Listed below are 13 films that contain indium with their mean nearest-neighbour distance and surface energy, calculated in UPET at the PET-OMat-S level.

```
crystal             crystal structure    film  mean nearest-neighbour distance (Å)  surface energy (J/m²)
Ga2InN3(100)                   Cmc2_1  14.9 Å                                1.972                    1.5
Al2GaIn2As5(11-20)                R3m   6.2 Å                                2.506                    0.6
Ga2InBi3(100)                   I-4m2   7.0 Å                                2.834                    0.3
LiInCdNi(110)                   F-43m   9.0 Å                                2.701                    0.9
Ga2InSb2P(010)                   Imm2   8.6 Å                                2.593                    0.5
GaIn3As2P2(010)                    Cm   4.2 Å                                2.465                    0.4
AlGaInP3(11-20)                  P3m1   5.9 Å                                2.391                    0.7
InCuAgPd(11-20)                  P3m1   7.6 Å                                2.616                    0.6
GaInSbN(11-20)                   P3m1   3.9 Å                                2.109                    0.1
AlIn2P3(11-20)                   P3m1   8.2 Å                                2.451                    0.6
InCo(110)                   CsCl type  17.4 Å                                2.681                    1.0
InSb(110)                 zinc blende  13.8 Å                                2.862                    0.3
InAgS2(11-20)                    R-3m   7.6 Å                                2.367                    0.1
```

The table shows no clear relation between the surface energy and the mean nearest-neighbour distance.